Volume per atom, density and formation energy of crystals of space group Fmm2

The table gives volume per atom, density and formation energy for 12 crystals of space group Fmm2, calculated with SevenNet-l3i5 in SevenNet.

```
crystal         volume per atom (Å³)  density (g/cm³)  formation energy (eV/atom)
Li2In2Sn2Sb3As                30.835            4.961                      -0.136
ZnCu2GeSe2S2                  20.744            4.875                      -0.403
Si3CO8                        15.700            1.976                      -2.236
Au12Sn3Sb                     20.040           14.715                      -0.033
K2Sr8Si3S5                    29.784            3.171                      -1.020
TiSi3O8                       19.651            1.832                      -2.841
Al3Cu2Rh                      14.136            6.088                      -0.369
AlIn3As2P2                    26.518            4.565                      -0.329
Cs2Au2I5Br                    42.982            5.309                      -0.863
TiVMn2B2                       9.909            6.433                      -0.518
Ga3InSb2P2                    26.423            4.945                      -0.216
Ag3W4                         16.806           14.947                       0.407
```

Crystals with a higher formation energy mostly have a higher density as well. AlIn3As2P2 and Cs2Au2I5Br go against this tendency. The formation energy of AlIn3As2P2 is -0.329 eV/atom and that of Cs2Au2I5Br is -0.863 eV/atom, but the density of AlIn3As2P2, 4.565 g/cm³, is lower than that of Cs2Au2I5Br, 5.309 g/cm³. The formation energy averages -2.032 eV/atom among the 3 crystals that contain silicon and -0.273 eV/atom among the rest. Ag3W4 has the highest formation energy in the table, 0.407 eV/atom. The lowest belongs to TiSi3O8, with -2.841 eV/atom.